For each of 10 films that contain gallium, the table records the band gap, ionisation energy and electron affinity as calculated with optB88-vdW in SIESTA 5.4.2. Before these calculations, the structures were relaxed with PBEsol.

| crystal | crystal structure | film | band gap (eV) | ionisation energy (eV) | electron affinity (eV) |
|---|---|---|---|---|---|
| AlGaO3(10-11) | R-3 | 8.1 Å | 2.78 | 7.4 | 4.7 |
| Al3GaO6(0001) | – | 9 Å, Ga at the surface | 4.06 | 6.7 | 2.6 |
| GaP(11-20) | wurtzite | 3.8 Å | 1.94 | 5.8 | 3.9 |
| GaIn3N4(010) | Cm | 8.6 Å | 0.59 | 5.5 | 4.9 |
| AlGa2In2P5(010) | Imm2 | 4.0 Å | 1.70 | 5.4 | 3.7 |
| Al2GaAs3(11-20) | P3m1 | 6.0 Å | 0.35 | 5.3 | 5.0 |
| GaIn2P3(11-20) | P3m1 | 6.1 Å | 0.59 | 5.3 | 4.7 |
| GaBP2(11-20) | P3m1 | 7.0 Å | 1.00 | 5.2 | 4.2 |
| GaIn2As3(100) | I-4m2 | 4.2 Å | 1.24 | 5.1 | 3.9 |
| GaInSbAs(11-20) | P3m1 | 6.5 Å | 0.69 | 5.1 | 4.4 |

At one end of the range stands Al3GaO6(0001), with a band gap of 4.06 eV. At the other stands Al2GaAs3(11-20), with 0.35 eV. On the whole, the electron affinity is smaller where the band gap is larger. Compared with GaIn2As3(100), AlGaO3(10-11) has the larger band gap (2.78 eV against 1.24 eV) and yet the larger electron affinity (4.7 eV against 3.9 eV). The 4 crystals that contain aluminium have a mean band gap of 2.22 eV, against 1.01 eV for the others.